We calculated the outward shift of the neighbours, maximum shift of a host atom and gap between filled and empty levels of 9 point defects in crystals that contain oxygen with PBE, using Quantum ESPRESSO. The results are collected in the table.

| crystal | crystal structure | defect | mean outward shift of neighbours (Å) | max. shift of a host atom (Å) | gap between filled and empty levels (eV) |
|---|---|---|---|---|---|
| HfSn3O8 | Cmmm | Hf-on-Sn antisite (site 2 of 2), cell of 24 atoms | −0.002 | 0.01 | 1.962 |
| HfSnO4 | Cmmm | Sn-on-Hf antisite, cell of 24 atoms | 0.001 | 0.01 | 1.977 |
| ZrO2 | P4_2/nmc | O vacancy, cell of 23 atoms | −0.052 | 0.10 | 1.075 |
| Hf2TiGeO8 | Cm | O vacancy (site 1 of 8), cell of 35 atoms | −0.030 | 0.11 | 0.135 |
| Al2O3 | C2/m | O vacancy (site 3 of 3), cell of 29 atoms | −0.027 | 0.20 | 3.376 |
| GeSn3O8 | C2/m | O vacancy (site 1 of 3), cell of 35 atoms | 0.028 | 0.33 | 1.084 |
| NbO2 | I4_1/a | Nb vacancy, cell of 23 atoms | 0.155 | 0.44 | 0.000 |
| HfTiSi2O8 | I-4m2 | Hf-on-Si antisite (site 2 of 2), cell of 36 atoms | 0.209 | 0.49 | 2.397 |
| BaWO4 | I4_1/a | Ba vacancy, cell of 23 atoms | 0.216 | 0.74 | 0.000 |

As a tendency, a larger outward shift of the neighbours went with a larger maximum shift of a host atom in this table. Comparing the Sn-on-Hf antisite in HfSnO4 with the O vacancy in Hf2TiGeO8 gave an exception. The Sn-on-Hf antisite in HfSnO4 had a larger outward shift of the neighbours, 0.001 Å against −0.030 Å, and still a maximum shift of a host atom that was smaller, 0.01 Å against 0.11 Å. The 3 crystals that contain tin had a mean maximum shift of a host atom of 0.12 Å, the others one of 0.35 Å.